This section reports ionisation energy, electron affinity and band gap of 7 films with (010) faces, computed with vdW-DF-cx in SIESTA 5.4.2. The input structures were relaxed with PBE prior to this work.

```
crystal,crystal structure,film,ionisation energy (eV),electron affinity (eV),band gap (eV)
MgZn4CdO6(010),Cm,5.0 Å,6.38,4.434,1.95
GaIn3Sb4(010),Cm,6.9 Å,4.56,4.264,0.30
Ga2SbAs(010),Pmc2_1,14.6 Å,4.40,4.160,0.24
Ta2O5(010),Cmmm,6.6 Å,5.52,3.769,1.75
Si2N2O(010),Cmc2_1,8.3 Å,6.61,3.740,2.87
TaAlN2O(010),Cc,6.1 Å,4.89,3.548,1.34
RbKLa2Te4(010),C2/m,4.7 Å,4.82,2.440,2.38
```

In general, the band gap is larger where the ionisation energy is higher. The relation is a tendency, not a rule. The tendency does not hold for Ta2O5(010) compared with RbKLa2Te4(010). With a higher ionisation energy (5.52 eV, against 4.82 eV for RbKLa2Te4(010)), Ta2O5(010) has a smaller band gap, 1.75 eV against 2.38 eV. At the upper end of the band gap range is Si2N2O(010) with 2.87 eV. At the lower end is Ga2SbAs(010) with 0.24 eV.